### Computed elastic constant C11, shear modulus and effective hole mass of some crystals that contain strontium

Calculations with r2SCAN in GPAW 26.7.0 give the elastic constant C11, shear modulus and effective hole mass of the 6 crystals that contain strontium collected in the table.

| crystal | structure | C11 (GPa) | shear modulus (GPa) | hole mass (mₑ) |
|---|---|---|---|---|
| SrCl2 | fluorite | 74.3 | 15 | 1.101 |
| Sr3AsBr3 | Pm-3m | 79.8 | 21 | 0.423 |
| SrTe | rock salt | 82.3 | 22 | 0.391 |
| SrSe | rock salt | 103.7 | 30 | 0.471 |
| SrS | rock salt | 119.6 | 35 | 0.570 |
| SrAlGeH | P3m1 | 144.3 | 43 | 5.504 |

- Every crystal holds the same place in the ranking by shear modulus as in the ranking by elastic constant C11.
- No crystal in the table exceeds SrAlGeH in shear modulus, which reaches 43 GPa there, and none falls below SrCl2, at 15 GPa.
- Along SrS 35 GPa, SrSe 30 GPa, SrTe 22 GPa, where one element moves down its group while the rest stay the same, the shear modulus decreases step by step.